For 6 crystals of space group I4/mmm, the table gives formation energy, mean nearest-neighbour distance and elastic constant C33. The values come from PET-OMat-S+D3(BJ) calculations that I run in UPET.

\begin{tabular}{lrrr}
\hline
crystal & formation energy (eV/atom) & mean nearest-neighbour distance (Å) & C33 (GPa) \\
\hline
Cs5Sr2Bi3 & -0.5169 & 3.767 & 23 \\
Cs5Sr2Sb3 & -0.5895 & 3.704 & 28 \\
K5Sr2As3 & -0.5971 & 3.333 & 31 \\
Sc3In2N5 & -1.1842 & 2.244 & 311 \\
Sc4InN5 & -1.6606 & 2.224 & 350 \\
Y2Sc3N5 & -1.9815 & 2.263 & 374 \\
\hline
\end{tabular}

The formation energy and the elastic constant C33 rank the crystals in exactly opposite ways. Of the crystals in the table, 3 contain strontium. Their mean elastic constant C33 is 27 GPa, against 345 GPa for the others. The elastic constant C33 ranges from 23 GPa for Cs5Sr2Bi3 up to 374 GPa for Y2Sc3N5.